**Properties of point defects in crystals that contain manganese: maximum atomic spin moment, change in volume per atom and distance to the site's neighbours**

Listed here are 9 point defects in crystals that contain manganese together with their maximum atomic spin moment, change in volume per atom and distance to the site's neighbours. All values were obtained from PBEsol calculations carried out in VASP.

| crystal | crystal structure | defect | max. spin moment of an atom (μB) | change in volume (%) | mean distance to neighbours (Å) |
|---|---|---|---|---|---|
| MnNiSb | half-Heusler | 25% Ge | 3.6 | −4.05 | 2.424 |
| MnN2O6 | Pa-3 | Cr-doped, cell of 36 atoms | 4.5 | −3.26 | 1.973 |
| Mg2Mn3AlSe8 | R-3m | Cu-doped, cell of 28 atoms | 3.6 | −3.10 | 2.403 |
| Mn6Ni16P7 | Fm-3m | C-doped, cell of 29 atoms | 3.4 | −2.78 | 2.082 |
| Ca2MnFeSi2 | P-4m2 | Ni-doped, cell of 24 atoms | 2.1 | −0.29 | 2.345 |
| MnFe2Si | Heusler | Cu-doped, cell of 32 atoms | 2.5 | −0.20 | 2.428 |
| RbMnSb | P4/nmm | Zn-doped, −1.5% biaxial strain in the (001) plane, cell of 24 atoms | 3.8 | −0.11 | 2.736 |
| MnCdS2 | R3m | 25% In | 4.1 | 1.69 | 2.575 |
| MnFe2Ni5Pt4 | P4mm | 20% Au | 3.4 | 4.39 | 2.676 |

Values of the maximum atomic spin moment extend from 4.5 μB in the case of Cr-doped MnN2O6 to 2.1 μB in the case of Ni-doped Ca2MnFeSi2. For the crystals listed, the change in volume per atom varies without any clear dependence on the maximum atomic spin moment. A mean maximum atomic spin moment of 2.7 μB is found for the 3 crystals that contain iron, against 3.8 μB for all others in the table.